## Computed c-axis phonon-limited hole mobility at 300 K, elastic constant C11, shear modulus and minimum optical phonon frequency for crystals that contain aluminium

Using PBEsol in Quantum ESPRESSO, we calculated the c-axis phonon-limited hole mobility at 300 K, elastic constant C11, shear modulus and minimum optical phonon frequency of 7 crystals that contain aluminium, and the results are listed below. Mobilities combine HSE06 bands (VASP) with GGA electron–phonon couplings (Quantum ESPRESSO).

| crystal | c-axis phonon-limited hole mobility at 300 K (cm²/(V s)) | C11 (GPa) | shear modulus (GPa) | min. optical phonon at Γ (cm⁻¹) |
|---|---|---|---|---|
| ScAlN2 (P4/mmm) | 114 | 487.56 | 178.1 | 192 |
| InAlN2 (R-3m) | 118 | 411.45 | 134.7 | 185 |
| Al4C3 (R-3m) | 11 | 331.43 | 114.9 | 168 |
| ScAl2InN4 (R-3m) | 201 | 443.59 | 148.0 | 116 |
| Al2InN3 (P3m1) | 1 | 307.58 | 85.0 | 106 |
| ScAlIn2N4 (R3m) | 62 | 379.98 | 118.6 | 103 |
| AlInAsP (P3m1) | 105 | 119.22 | 34.3 | 58 |

A higher minimum optical phonon frequency mostly comes with a higher elastic constant C11 in this table, though not in every case. Exceptions exist. Take InAlN2: its minimum optical phonon frequency, 185 cm⁻¹, is higher than that of ScAl2InN4, 116 cm⁻¹. Yet its elastic constant C11, 411.45 GPa, is lower than that of ScAl2InN4, 443.59 GPa. The highest minimum optical phonon frequency in the table belongs to ScAlN2 (192 cm⁻¹). The lowest minimum optical phonon frequency belongs to AlInAsP (58 cm⁻¹). Keep in mind that a calculation like this cannot show whether each crystal can be made. Some are known only on paper.